Survey of formation energy and mean nearest-neighbour distance in crystals that contain cadmium

For this screening we calculated the formation energy and mean nearest-neighbour distance of 11 crystals that contain cadmium using r2SCAN as implemented in VASP 6.6.1, and the results are collected in the table. Mean atomic masses are included for reference. They come from the formulas, not from the calculations.

```
crystal,mean atomic mass (u),formation energy (eV/atom),mean nearest-neighbour distance (Å)
MgZn5Cd2O8 (Pm),44.00,-1.67,1.9918
CdPbAs2 (Aem2),117.36,-0.05,2.6590
CdCu2GeS4 (Ama2),55.05,-0.42,2.2972
Cd4Te3Se (P-43m),113.93,-0.60,2.7456
CdAg2Sn (Pm),111.72,0.06,2.9545
ZnCd2HgS4 (P1),77.38,-0.68,2.4400
Mg3Cd3SeS5 (P3m1),54.12,-1.20,2.4970
CdHg2C3N6 (C2/m),52.81,0.28,1.5275
ZnCd3Se4 (Pmc2_1),89.81,-0.77,2.5543
Cd4TeSe3 (P3m1),101.77,-0.69,2.6797
CdPbTeS (R3m),119.82,-0.53,2.9176
```

At the top of the range, the mean nearest-neighbour distance of CdAg2Sn is largest, at 2.9545 Å. At the bottom sits CdHg2C3N6, with 1.5275 Å. There is a general tendency for a larger mean nearest-neighbour distance to come with a higher mean atomic mass, with some exceptions. Compare CdPbAs2 with CdAg2Sn: the mean atomic mass is higher for CdPbAs2 (117.36 u against 111.72 u), while the mean nearest-neighbour distance is smaller (2.6590 Å against 2.9545 Å).